The following table summarizes the formation energy, density and mean nearest-neighbour distance of 10 crystals that contain nitrogen, as calculated with MACE at the MACE-MPA-0 level. The mean atomic mass was obtained from the formula and not from the calculations.

\begin{tabular}{lrrrrr}
\hline
crystal & structure & formation energy (eV/atom) & mean atomic mass (u) & density (g/cm³) & mean nearest-neighbour distance (Å) \\
\hline
HfTi3NbN5 & Imm2 & -1.62 & 48.5 & 7.79 & 2.13 \\
Si2GeN4 & Imma & -0.63 & 26.4 & 4.88 & 1.83 \\
HfNb2N3 & I4/mmm & -1.29 & 67.7 & 9.92 & 2.19 \\
Al2Ga2PN3 & Amm2 & -0.65 & 33.3 & 4.19 & 1.99 \\
ZrNb2WN4 & P3m1 & -0.99 & 64.6 & 9.71 & 2.21 \\
Zr2HfCrN4 & P4mm & -1.42 & 58.6 & 8.53 & 2.15 \\
Hf2TaN3 & Cm & -1.28 & 96.7 & 13.96 & 2.25 \\
HfTa3N4 & P4/mmm & -1.17 & 97.2 & 14.39 & 2.17 \\
Hf3N2O3 & Cmc2\_1 & -2.81 & 76.4 & 8.94 & 2.07 \\
Ta3Nb2N5 & Amm2 & -1.09 & 79.9 & 12.17 & 2.22 \\
\hline
\end{tabular}

Of all entries, Hf2TaN3 shows the largest mean nearest-neighbour distance (2.25 Å) and Si2GeN4 the smallest (1.83 Å). Crystals with a higher density tend to have a larger mean nearest-neighbour distance as well. An exception is found for HfTa3N4 and ZrNb2WN4. The density of HfTa3N4 is higher (14.39 g/cm³ against 9.71 g/cm³), yet its mean nearest-neighbour distance is smaller (2.17 Å against 2.21 Å).

The synthesizability of these crystals cannot be inferred from calculations of this kind, and a number of them exist only on paper.